**Crystals that contain gallium compared by Grüneisen parameter, linear thermal expansion coefficient at 300 K and band gap**

For a first look at crystals that contain gallium, the table shows the Grüneisen parameter, linear thermal expansion coefficient at 300 K and band gap of 13 of them, as calculated with PBEsol in VASP 6.6.1.

```json
[
  {"crystal": "TaGaRu2", "structure": "Heusler", "Grüneisen parameter at 300 K": 1.90, "linear thermal expansion at 300 K (×10⁻⁶/K)": 6.44, "band gap (eV)": 0.00},
  {"crystal": "AlGa2P3", "structure": "I-4m2", "Grüneisen parameter at 300 K": 0.62, "linear thermal expansion at 300 K (×10⁻⁶/K)": 4.29, "band gap (eV)": 1.48},
  {"crystal": "TiGaN2", "structure": "P4/mmm", "Grüneisen parameter at 300 K": 2.03, "linear thermal expansion at 300 K (×10⁻⁶/K)": 9.84, "band gap (eV)": 0.00},
  {"crystal": "CaGa", "structure": "Cmcm", "Grüneisen parameter at 300 K": 1.04, "linear thermal expansion at 300 K (×10⁻⁶/K)": 14.75, "band gap (eV)": 0.00},
  {"crystal": "GaAl3N4", "structure": "Pm", "Grüneisen parameter at 300 K": 0.79, "linear thermal expansion at 300 K (×10⁻⁶/K)": 3.28, "band gap (eV)": 3.45},
  {"crystal": "GaP", "structure": "P4_2/mnm", "Grüneisen parameter at 300 K": 0.60, "linear thermal expansion at 300 K (×10⁻⁶/K)": 4.48, "band gap (eV)": 1.05},
  {"crystal": "Al2GaCu3O6", "structure": "C2/m", "Grüneisen parameter at 300 K": 1.09, "linear thermal expansion at 300 K (×10⁻⁶/K)": 6.42, "band gap (eV)": 1.63},
  {"crystal": "V2Ga", "structure": "I4/mmm", "Grüneisen parameter at 300 K": 1.45, "linear thermal expansion at 300 K (×10⁻⁶/K)": 8.06, "band gap (eV)": 0.00},
  {"crystal": "GaBP2", "structure": "P3m1", "Grüneisen parameter at 300 K": 0.67, "linear thermal expansion at 300 K (×10⁻⁶/K)": 4.16, "band gap (eV)": 0.24},
  {"crystal": "TaGa2", "structure": "P6/mmm", "Grüneisen parameter at 300 K": 2.13, "linear thermal expansion at 300 K (×10⁻⁶/K)": 12.39, "band gap (eV)": 0.00},
  {"crystal": "Ga3BAs4", "structure": "P-43m", "Grüneisen parameter at 300 K": 0.82, "linear thermal expansion at 300 K (×10⁻⁶/K)": 6.17, "band gap (eV)": 0.56},
  {"crystal": "LiGa2AgTe4", "structure": "I-4", "Grüneisen parameter at 300 K": 0.69, "linear thermal expansion at 300 K (×10⁻⁶/K)": 8.08, "band gap (eV)": 1.03},
  {"crystal": "Ga4AsP3", "structure": "P-4m2", "Grüneisen parameter at 300 K": 0.72, "linear thermal expansion at 300 K (×10⁻⁶/K)": 5.27, "band gap (eV)": 1.30}
]
```

The linear thermal expansion coefficient at 300 K runs from 3.28 ×10⁻⁶/K for GaAl3N4 up to 14.75 ×10⁻⁶/K for CaGa. There is a tendency here: a larger band gap usually goes along with a smaller linear thermal expansion coefficient at 300 K.

Here is one case that does not fit: the band gap is 1.63 eV for Al2GaCu3O6 and 0.24 eV for GaBP2, while the linear thermal expansion coefficient at 300 K is 6.42 ×10⁻⁶/K for Al2GaCu3O6 and 4.16 ×10⁻⁶/K for GaBP2, so Al2GaCu3O6 has the larger linear thermal expansion coefficient at 300 K of the two. Averaged over the 4 crystals that contain phosphorus, the linear thermal expansion coefficient at 300 K is 4.55 ×10⁻⁶/K. Over all the others, it is 8.38 ×10⁻⁶/K.